**Calculated change in volume per atom and substitution energy of point defects in crystals that contain nitrogen**

I calculated the change in volume per atom and substitution energy of 11 point defects in crystals that contain nitrogen with r2SCAN+D3(BJ), using the unnamed code, and collected the results in the table below.

```json
[
  {"crystal": "Al4Ga2P3N3", "crystal structure": "P3m1", "defect": "In-doped, cell of 48 atoms", "change in volume (%)": 1.03, "substitution energy (eV)": 1.3},
  {"crystal": "AgNO2", "crystal structure": "Imm2", "defect": "S-doped, cell of 32 atoms", "change in volume (%)": 1.27, "substitution energy (eV)": -1.8},
  {"crystal": "ScN", "crystal structure": "P6_3/mmc", "defect": "Sb-doped, cell of 32 atoms", "change in volume (%)": 7.01, "substitution energy (eV)": 8.0},
  {"crystal": "YSc2InN4", "crystal structure": "I-4m2", "defect": "Zn-doped, −0.75% biaxial strain in the (001) plane, cell of 40 atoms", "change in volume (%)": -0.12, "substitution energy (eV)": 1.3},
  {"crystal": "YScInN3", "crystal structure": "I4mm", "defect": "Si-doped, cell of 30 atoms", "change in volume (%)": 6.19, "substitution energy (eV)": 4.6},
  {"crystal": "Zr2Ti3N5", "crystal structure": "R-3m", "defect": "Sn-doped, cell of 40 atoms", "change in volume (%)": 1.69, "substitution energy (eV)": 6.7},
  {"crystal": "Zn2PN3", "crystal structure": "Cmc2_1", "defect": "As-doped, cell of 36 atoms", "change in volume (%)": 4.48, "substitution energy (eV)": 3.5},
  {"crystal": "Ga3AlN4", "crystal structure": "P3m1", "defect": "C-doped, cell of 32 atoms", "change in volume (%)": 0.69, "substitution energy (eV)": 3.7},
  {"crystal": "InB2N3", "crystal structure": "P3m1", "defect": "Zn-doped, cell of 48 atoms", "change in volume (%)": -2.34, "substitution energy (eV)": -1.9},
  {"crystal": "ZrMoN2", "crystal structure": "P-6m2", "defect": "C-doped, cell of 36 atoms", "change in volume (%)": 0.15, "substitution energy (eV)": 0.9},
  {"crystal": "W2MoN3", "crystal structure": "Cm", "defect": "V-doped, cell of 36 atoms", "change in volume (%)": -0.82, "substitution energy (eV)": -2.2}
]
```

- In this table Sb-doped ScN reaches the highest substitution energy, 8.0 eV, while V-doped W2MoN3 has the lowest substitution energy, -2.2 eV.
- Most crystals with a higher substitution energy also come out with a larger change in volume per atom.
- This does not hold for Zn-doped YSc2InN4 and S-doped AgNO2: Zn-doped YSc2InN4 has the higher substitution energy of the two, 1.3 eV against -1.8 eV, and still the smaller change in volume per atom, -0.12 % against 1.27 %.
- I split the table into the 3 crystals that contain scandium and the others. The mean substitution energy is 4.6 eV for the first group and 1.3 eV for the second.